On the density, formation energy, volume per atom and minimum optical phonon frequency of crystals that contain oxygen

Listed below are the density, formation energy, volume per atom and minimum optical phonon frequency of 10 crystals that contain oxygen, each of them calculated at the MACE-MPA-0 level with MACE.

```
crystal    structure  density (g/cm³)  formation energy (eV/atom)  volume per atom (Å³)  min. optical phonon at Γ (cm⁻¹)
CaZn3O4        I-42m             4.58                     -1.8974                13.602                            128.9
MgO              R3m             2.76                     -2.7563                12.141                            101.3
Zr2GeO6           C2             3.02                     -2.7536                21.460                             71.1
Sr2HfPbO6       Amm2             7.25                     -2.6435                15.052                             30.4
ZrAl2O5         Cmcm             4.04                     -3.2369                11.556                            -65.9
InCuO         P4_222             5.75                     -0.5229                18.714                            -71.4
LuScAl2O6     P2_1/c             5.48                     -3.2643                11.213                           -117.5
CuPb2O3         Immm             9.31                     -0.9440                15.634                           -125.5
CaZrAl2O6        R32             4.62                     -3.1840                10.118                           -209.8
MgGeO2          Amm2             4.15                     -1.8621                12.906                           -230.1
```

There is a general tendency for the volume per atom to increase along with the formation energy: a higher formation energy usually goes together with a larger volume per atom. MgGeO2 runs against this tendency: its formation energy of -1.8621 eV/atom is higher than that of Zr2GeO6 (-2.7536 eV/atom), yet its volume per atom, 12.906 Å³, is smaller than the 21.460 Å³ found for Zr2GeO6. A close match in formation energy does not guarantee a similar volume per atom: MgO and Zr2GeO6, with -2.7563 eV/atom and -2.7536 eV/atom, have a volume per atom of 12.141 Å³ and 21.460 Å³ respectively.

The phonon frequencies listed in the table follow the usual convention, by which an imaginary frequency is given as a negative number, and the presence of such a mode means that the structure is unstable in this form.